# Crystals of space group P-3m1: elastic constant C11, volume per atom and Poisson's ratio

For 13 crystals of space group P-3m1, the table gives elastic constant C11, volume per atom and Poisson's ratio as calculated with PET-OMat-S+D3(BJ) in UPET.

| crystal | C11 (GPa) | volume per atom (Å³) | Poisson's ratio |
|---|---|---|---|
| WSeS | 210.98 | 18.77 | 0.23 |
| Pt2SnS6 | 176.37 | 18.96 | 0.22 |
| Al2S3 | 164.34 | 18.05 | 0.26 |
| Ga2S3 | 153.38 | 18.72 | 0.25 |
| ZrSn4S10 | 135.75 | 22.45 | 0.24 |
| HfSeS | 126.08 | 22.89 | 0.22 |
| Sc2Zn2S5 | 124.01 | 18.54 | 0.26 |
| ZrHf3Se8 | 120.20 | 24.29 | 0.21 |
| In2S3 | 114.27 | 22.29 | 0.27 |
| ZrSn3Se8 | 99.09 | 25.53 | 0.30 |
| In2Se2S | 95.43 | 24.39 | 0.30 |
| Cd2Sb2Te5 | 80.20 | 29.49 | 0.31 |
| Mg2In2Te2Se3 | 65.53 | 27.70 | 0.28 |

Crystals with a higher Poisson's ratio mostly have a lower elastic constant C11. Al2S3 and ZrHf3Se8 run against this: Al2S3 has the higher Poisson's ratio (0.26 against 0.21), yet its elastic constant C11 is higher (164.34 GPa against 120.20 GPa). Averaged over the 3 crystals that contain indium, the Poisson's ratio is 0.28, against 0.25 for the others.